The table lists 17 films with (100) faces. For each crystal it gives the work function and density of states near the Fermi level. All values were calculated with PBE in PySCF. The crystal structures were relaxed beforehand with PBEsol.

```
crystal          crystal structure                     film  work function (eV)  DOS within 0.2 eV of the Fermi level (states/eV per atom)
LiZr(100)                   P4/nmm                    4.5 Å               3.317                                                      1.057
WMo5(100)                     P2/m                    8.2 Å               3.591                                                      0.743
Tl2SnPbTe4(100)                  –   7 Å, Tl at the surface               4.291                                                      0.715
WMo(100)                      Cmmm                    7.9 Å               4.030                                                      1.286
HfTiSi2(100)                     –   7 Å, Hf at the surface               3.736                                                      0.506
In3SbAs2(100)                    –   8 Å, As at the surface               4.281                                                      0.498
InAu3(100)                    Pmmn                    7.1 Å               4.729                                                      0.480
AlPt4Si3(100)                    –  11 Å, Al at the surface               4.250                                                      0.450
Pt4Si3Ge(100)                    –  11 Å, Ge at the surface               4.620                                                      0.312
Pt2Si(100)                  I4/mmm                   11.8 Å               5.285                                                      0.384
In3SbP2(100)                     –    8 Å, P at the surface               4.463                                                      0.634
TiSi(100)                        –   7 Å, Ti at the surface               3.924                                                      0.672
PtSi(100)                        –  11 Å, Si at the surface               5.011                                                      0.276
WMoSi4(100)                   C2/m                   11.7 Å               4.583                                                      0.400
Cu3Sn(100)                    Pmmn                    6.4 Å               4.688                                                      0.365
Ag3Sb(100)                    Pmmn                   12.0 Å               4.463                                                      0.264
Pd2SiGe(100)                Pmn2_1                    6.9 Å               4.347                                                      0.351
```

- The work function mostly falls as the density of states near the Fermi level grows. A few crystals may break this pattern.
- Compare InAu3(100) with Pd2SiGe(100). The density of states near the Fermi level is higher for InAu3(100), at 0.480 states/eV per atom against 0.351 states/eV per atom. The work function of InAu3(100), 4.729 eV, is nevertheless larger than that of Pd2SiGe(100), 4.347 eV.
- Among the crystals here, 3 contain molybdenum. For these, the density of states near the Fermi level averages 0.810 states/eV per atom. For all others it averages 0.497 states/eV per atom.